The table below lists the effective hole mass, effective electron mass and mean nearest-neighbour distance of 6 crystals of space group I4/mmm, all calculated with PBE+D3 in SIESTA.

```
crystal,hole mass (mₑ),electron mass (mₑ),mean nearest-neighbour distance (Å)
La2TeS2,0.36,0.4,2.9916
Mg4CBr4,0.40,0.1,2.5800
MgZn2CdO4,0.70,0.2,2.1056
LiAuO,1.87,0.6,1.9787
BaO2,3.02,0.6,1.9072
SrO2,2.61,1.1,1.8882
```

As a rule, though not a strict one, the crystals with a larger mean nearest-neighbour distance are those with a smaller effective electron mass. One exception is La2TeS2 compared with Mg4CBr4. Although the mean nearest-neighbour distance of La2TeS2 is larger, at 2.9916 Å against 2.5800 Å, its effective electron mass of 0.4 mₑ is larger than the 0.1 mₑ of Mg4CBr4. Of all the crystals listed, SrO2 has the largest effective electron mass (1.1 mₑ) and Mg4CBr4 the smallest (0.1 mₑ).